Calculated band gaps of crystals that contain potassium

For 9 crystals that contain potassium we calculated the band gaps with PBEsol+D3, using GPAW. The results are collected in the table below. The structures were not relaxed in this step but had already been optimised with PBEsol. It should be borne in mind that the mean atomic mass is determined by the formula and not by the calculations.

```
crystal     structure  band gap (eV)  mean atomic mass (u)
K6SeS2         I4/mmm           2.24                 41.96
KLaTe2           R-3m           1.51                108.30
K4BeP2           R-3m           1.17                 32.48
CsKAgBiBr6      F-43m           1.05                 96.83
K4HgP2           R-3m           0.98                 59.85
K4CdP2           R-3m           0.86                 47.25
K2CuAuO4         Amm2           0.50                 50.34
K4SnP2           R-3m           0.00                 48.15
K4CuP2           R-3m           0.00                 40.27
```

The 5 crystals that contain phosphorus have a mean band gap of 0.60 eV, compared with 1.33 eV for the remainder. Within this set, the mean atomic mass does not vary with the band gap in any systematic way.